### Worked example: density of states near the Fermi level and maximum atomic spin moment of crystals that contain indium

For this exercise, 8 crystals that contain indium were calculated with revTPSS in VASP, and the table gives their density of states near the Fermi level and maximum atomic spin moment. A relaxation with PBEsol preceded these calculations and provided the crystal structures. The mean atomic mass is not a result of the calculations. It follows directly from the chemical formula.

```
crystal             DOS within 0.2 eV of the Fermi level (states/eV per atom)  mean atomic mass (u)  max. spin moment of an atom (μB)
InCo3BiS2 (R-3m)                                                          0.3                  80.7                              0.35
CeIn3Hg2Rh (P-4m2)                                                        0.9                 141.2                              0.74
CeIn3Cd2Rh (P-4m2)                                                        0.9                 116.0                              0.75
InCo2Ni (Cmmm)                                                            1.3                  72.8                              1.28
MnInNiIr (F-43m)                                                          0.6                 105.2                              3.60
MnInNiPt (F-43m)                                                          0.6                 105.9                              3.71
MnInNiPd (F-43m)                                                          0.6                  83.7                              3.74
MnInNiAu (F-43m)                                                          0.5                 106.4                              3.75
```

The largest maximum atomic spin moment in the table is that of MnInNiAu, at 3.75 μB. At the other end stands InCo3BiS2, with 0.35 μB. If we sort the crystals by maximum atomic spin moment, the density of states near the Fermi level goes up and down without a clear pattern. A mean maximum atomic spin moment of 3.70 μB is found for the 4 crystals that contain manganese, and one of 0.78 μB for the rest.